# Crystals that contain palladium: mean nearest-neighbour distance, density, elastic constant C33 and transverse speed of sound

Using UPET with PET-OMat-S, we calculated the mean nearest-neighbour distance, density, elastic constant C33 and transverse speed of sound of 19 crystals that contain palladium. Here are the numbers.

| crystal | structure | mean nearest-neighbour distance (Å) | density (g/cm³) | C33 (GPa) | transverse speed of sound (km/s) |
|---|---|---|---|---|---|
| La2ZnPd | P4/mmm | 3.2131 | 7.207 | 53 | 1.3 |
| Cu3Pd3Sn2 | R3m | 2.6540 | 9.959 | 197 | 1.3 |
| Cu2AuPdSn2 | I4mm | 2.6941 | 10.294 | 127 | 1.5 |
| ZrPd7As2 | I4/mmm | 2.6176 | 9.682 | 162 | 2.0 |
| NiPdSn2 | P-3m1 | 2.6472 | 8.763 | 163 | 2.0 |
| NiPdGe2 | Pmm2 | 2.4867 | 8.749 | 211 | 2.1 |
| Cu4Pd | I4/m | 2.5599 | 9.517 | 180 | 2.2 |
| NiPd2PtSi2 | P3m1 | 2.4167 | 9.907 | 141 | 2.2 |
| AlGaNiPd | P4mm | 2.5511 | 8.053 | 170 | 2.4 |
| HfAlPd6 | P4/mmm | 2.7657 | 11.298 | 211 | 2.4 |
| MnFe6PdPt2 | P4mm | 2.5620 | 11.367 | 213 | 2.5 |
| Fe3Pd2Pt | P4/mmm | 2.6851 | 11.492 | 253 | 2.6 |
| Ti4PdSi | P-6m2 | 2.5633 | 5.682 | 196 | 2.8 |
| Ni3Pd | P4/mmm | 2.4969 | 9.782 | 230 | 2.8 |
| Ta2PdO6 | P4_2/mnm | 2.0192 | 8.390 | 316 | 2.9 |
| MnFe3Ni3Pd | P4mm | 2.5265 | 8.632 | 285 | 2.9 |
| Co3Pd | R-3m | 2.5003 | 9.659 | 342 | 3.0 |
| MnFeNi5Pd | P4/mmm | 2.5004 | 8.966 | 196 | 3.1 |
| YAl3NiPd | P6_3/mmc | 2.6508 | 5.495 | 218 | 3.4 |

The highest elastic constant C33 in the table belongs to Co3Pd (342 GPa), and the lowest to La2ZnPd (53 GPa). As a rule of thumb for this table, the higher the elastic constant C33, the higher the transverse speed of sound, although the trend is not strict.

One exception is Cu3Pd3Sn2 compared with NiPd2PtSi2: Cu3Pd3Sn2 has the higher elastic constant C33 of the two (197 GPa against 141 GPa), yet its transverse speed of sound is lower (1.3 km/s against 2.2 km/s). Cu3Pd3Sn2 and Ti4PdSi have nearly the same elastic constant C33 (197 GPa and 196 GPa), but clearly different transverse speeds of sound: 1.3 km/s for Cu3Pd3Sn2 and 2.8 km/s for Ti4PdSi.